For 6 crystals of space group Cc I give here the formation energy and volume per atom. The values come from my own calculations with PET-OMAD-S, run in UPET 0.3.1. The column of mean atomic mass needs no calculation, since the formula fixes it.

| crystal | formation energy (eV/atom) | volume per atom (Å³) | mean atomic mass (u) |
|---|---|---|---|
| ScAl3N4 | −1.505 | 11.30 | 22.74 |
| SiGe | 0.010 | 21.23 | 50.36 |
| Ga2InP3 | −0.326 | 21.75 | 57.86 |
| LiAsSe2 | −0.557 | 20.91 | 59.95 |
| CuGe2As3 | −0.017 | 21.82 | 72.26 |
| ZnSnAsP | −0.164 | 23.59 | 72.50 |

The volume per atom ranges from 11.30 Å³ for ScAl3N4 to 23.59 Å³ for ZnSnAsP. A higher mean atomic mass mostly goes with a larger volume per atom in this table. The volume per atom of LiAsSe2 is smaller than that of SiGe (20.91 Å³ against 21.23 Å³), even though LiAsSe2 has the higher mean atomic mass (59.95 u against 50.36 u). I compared the 3 crystals that contain arsenic with the remainder. Their mean volume per atom is 22.11 Å³, that of the others 18.09 Å³.